Table 1 gives calculated values of minimum direct gaps for 21 crystals that contain gallium. The calculations used HSE06@PBE and were run in GPAW. All calculations start from structures that had been relaxed with r2SCAN. The mean atomic mass is included for reference. It is obtained from the formula rather than computed. These calculations leave open whether each crystal can be prepared. A number of them exist only on paper.

```
crystal,structure,mean atomic mass (u),minimum direct gap (eV)
Al3GaO6,Cm,24.7,5.84
GaHO2,Pmn2_1,25.7,5.09
GaBO3,R-3c,25.7,6.05
AlGa4BN6,P3m1,33.4,3.79
Al3Ga5N8,P3m1,33.9,3.83
AlGa2N3,Immm,34.7,2.64
Al3Ga2InP6,Pm,43.4,2.24
Zn2GaIn3O8,R-3m,48.1,3.01
Hf2NbGaO8,I-4,54.0,5.30
YGaIn2N4,Pm,55.5,1.65
Ga2In3P5,C2,63.9,1.71
Ga3In3AsP5,P3m1,65.3,1.33
GaCd2AgS4,Pmn2_1,66.3,2.16
Al3GaSb2As2,Pm,68.0,1.00
AlGa5As6,Cm,68.8,1.33
AlGa3SbAs3,Cm,72.8,1.05
Al4Ga2Sb5As,Cm,77.6,1.07
Ga3InAs4,P-43m,78.0,0.79
GaAu2BiO4,P-3m1,92.1,1.78
GaSb4As5,Cm,93.1,1.28
SrGa2Te4,Cccm,105.4,1.23
```

The minimum direct gap ranges from 0.79 eV for Ga3InAs4 to 6.05 eV for GaBO3. In most cases, a larger minimum direct gap goes with a lower mean atomic mass.

GaAu2BiO4 runs against this tendency when compared with Al3GaSb2As2. Its minimum direct gap is larger, with 1.78 eV as opposed to 1.00 eV. Its mean atomic mass, however, is higher, with 92.1 u as opposed to 68.0 u. Averaged over the 6 crystals that contain oxygen, the minimum direct gap is 4.51 eV. For the rest of the table the mean is 1.81 eV.